### The band gap and maximum atomic spin moment of crystals of three elements as calculated

The table below lists the band gap and maximum atomic spin moment of 9 crystals of three elements, as I calculated them with r2SCANh in VASP 6.6.1. The structures used here were relaxed beforehand with r2SCAN. The column with the mean atomic mass is taken from the formula, not from the calculations.

```
crystal          structure  band gap (eV)  max. spin moment of an atom (μB)  mean atomic mass (u)
MnTlF3    cubic perovskite            3.9                              4.61                    63
CsMnI3            P6_3/mmc            3.8                              4.51                   114
HfVF6                Fm-3m            3.5                              2.71                    43
Cs2MnS2               Ibam            2.9                              4.42                    77
Cs2MnSe2              Ibam            2.8                              4.45                    96
MnSe2O6             P2_1/c            2.7                              2.90                    34
ZrVF6                Fm-3m            2.7                              2.69                    32
CsNiI3            P6_3/mmc            2.4                              1.50                   114
MnCuO2                 P-1            1.7                              3.76                    38
```

Of the crystals listed, MnTlF3 has the largest maximum atomic spin moment (4.61 μB) and CsNiI3 the smallest maximum atomic spin moment (1.50 μB). Crystals with a larger maximum atomic spin moment mostly have a larger band gap as well.

I note MnCuO2 and ZrVF6 as one departure from the rule. The maximum atomic spin moment of MnCuO2 (3.76 μB) is larger than that of ZrVF6 (2.69 μB), and still its band gap, 1.7 eV, is smaller than 2.7 eV. Separating out the 6 crystals that contain manganese gives a mean maximum atomic spin moment of 4.11 μB for them and 2.30 μB for the rest.